Below: formation energy, volume per atom and minimum direct gap for 7 crystals that contain lead, as calculated with HSE06 in the unnamed code.

| crystal | structure | formation energy (eV/atom) | volume per atom (Å³) | minimum direct gap (eV) |
|---|---|---|---|---|
| SiPbAs2 | I-42d | 0.01 | 25.0 | 0.5 |
| PbSeS | P4/mbm | −0.33 | 25.4 | 1.0 |
| HgPb2SeS2 | P-3m1 | −0.38 | 25.4 | 1.1 |
| CdSnPb2Se4 | R3m | −0.55 | 27.2 | 0.7 |
| K2Ge2Pb2O7 | P-3 | −1.62 | 18.0 | 4.4 |
| TiZn2PbO6 | R3 | −1.75 | 11.2 | 3.5 |
| Ba4PbO5 | I4/m | −2.22 | 20.4 | 3.5 |

The formation energy was highest for SiPbAs2 (0.01 eV/atom) and lowest for Ba4PbO5 (−2.22 eV/atom). Crystals with a larger minimum direct gap mostly had a lower formation energy. K2Ge2Pb2O7 and Ba4PbO5 were one exception. Although K2Ge2Pb2O7 had the larger minimum direct gap (4.4 eV, against 3.5 eV for Ba4PbO5), its formation energy of −1.62 eV/atom was higher than the −2.22 eV/atom of Ba4PbO5. The 3 crystals that contain oxygen had a mean formation energy of −1.86 eV/atom. The others had a mean of −0.31 eV/atom.

The calculations left open whether each of these crystals can be made. Some were only ever described on paper.